Using SevenNet at the SevenNet-0+D3(BJ) level, the formation energy, density and mean nearest-neighbour distance were computed for 7 crystals that contain silicon, and the table below reports them. The mean atomic mass listed here is derived from the formula, not computed by the workflow.

```
crystal,structure,formation energy (eV/atom),density (g/cm³),mean nearest-neighbour distance (Å),mean atomic mass (u)
SiO2,P3_221,-2.869,2.634,1.62,20.03
SiO2,P4_12_12,-2.857,2.400,1.62,20.03
SiGeO4,F-43m,-2.174,2.398,1.63,27.45
SiGeO4,P-6m2,-2.175,2.397,1.64,27.45
SiGeSn2O8,Imm2,-1.939,6.113,1.87,38.84
SiC,zinc blende,-0.330,3.243,1.88,20.05
Ca12SiGe3O4,Pmm2,-1.676,3.212,2.51,39.55
```

Across the table, crystals with a higher formation energy mostly have a larger mean nearest-neighbour distance as well, although the link is not strict. One exception is SiGeO4 (F-43m) compared with SiGeO4 (P-6m2). Although the formation energy of SiGeO4 (F-43m) is higher, at -2.174 eV/atom against -2.175 eV/atom, its mean nearest-neighbour distance of 1.63 Å is smaller than the 1.64 Å of SiGeO4 (P-6m2).